## Calculated elastic constant C11, longitudinal speed of sound and bulk modulus of crystals that contain copper

The table below lists the elastic constant C11, longitudinal speed of sound and bulk modulus of 10 crystals that contain copper, all calculated with PET-OMAD-S in UPET.

```
crystal	structure	C11 (GPa)	longitudinal speed of sound (km/s)	bulk modulus (GPa)
Li2Cu2TeSe	P4mm	106.07	3.53	45.48
In2CuAsS2	I-4m2	110.73	4.29	64.37
Ca2CdCuS4	P4/mmm	144.02	5.36	70.18
Cu3Au3Sn5Bi	P3m1	110.20	3.36	82.95
LiCu2	CdI2 type	163.71	4.53	85.55
Al3Cu	P-3m1	127.18	5.55	87.40
CuAsS2	P3m1	126.18	5.15	90.02
GaCu3N	Pm-3m	185.14	4.66	128.56
Cu2AgPt	R-3m	268.78	4.29	163.03
Co4CuPt3O8	R-3m	348.50	5.94	240.65
```

Broadly speaking, where the bulk modulus is higher, the elastic constant C11 is higher as well. Compare CuAsS2 with Ca2CdCuS4. Although CuAsS2 has the higher bulk modulus of the two (90.02 GPa and 70.18 GPa), its elastic constant C11 of 126.18 GPa is lower than the 144.02 GPa of Ca2CdCuS4. Of the crystals in the table, Co4CuPt3O8 has the highest elastic constant C11, at 348.50 GPa, and Li2Cu2TeSe has the lowest, at 106.07 GPa.